Here are the calculated mean nearest-neighbour distance and density of 10 crystals that contain oxygen. Method: PET-OMat-S, run in UPET. The column with mean atomic mass needs no calculation. The formula fixes it. These results say nothing about whether all the crystals can be made. Some exist only in calculations.

```
crystal     structure  mean atomic mass (u)  mean nearest-neighbour distance (Å)  density (g/cm³)
Hf6O            P-31c                155.28                                2.270            13.17
Zn3CdHg2O6         Cm                 67.14                                2.071             7.49
ZrHf3O8         I-42m                 62.89                                2.062             9.22
Sr2TaInO6        I4/m                 56.70                                2.140             6.80
HfNbO4        P-42_1m                 55.90                                2.077             7.39
Ba3Nb2MnO9      P-3m1                 53.12                                2.202             6.03
Zn2CdO3        P6_3mc                 48.53                                2.027             5.82
AlAgSb4O12       P2/m                 45.22                                2.016             6.10
SrZrTiFeO6      F-43m                 37.86                                2.141             4.85
NbVO5          Pmn2_1                 31.98                                1.795             3.85
```

- Across the table, the density ranges from 3.85 g/cm³ for NbVO5 to 13.17 g/cm³ for Hf6O.
- In most cases, the crystal with the higher mean atomic mass also has the higher density.
- The trend fails for Zn3CdHg2O6 and ZrHf3O8. Zn3CdHg2O6 has the higher mean atomic mass of the two, 67.14 u against 62.89 u. Still, its density is lower, at 7.49 g/cm³ against 9.22 g/cm³.
- Zn3CdHg2O6 has heavier atoms but is less dense than ZrHf3O8. The reason is that its atoms take up more room: 14.89 Å³ per atom against 11.32 Å³. Density is mean atomic mass over volume per atom.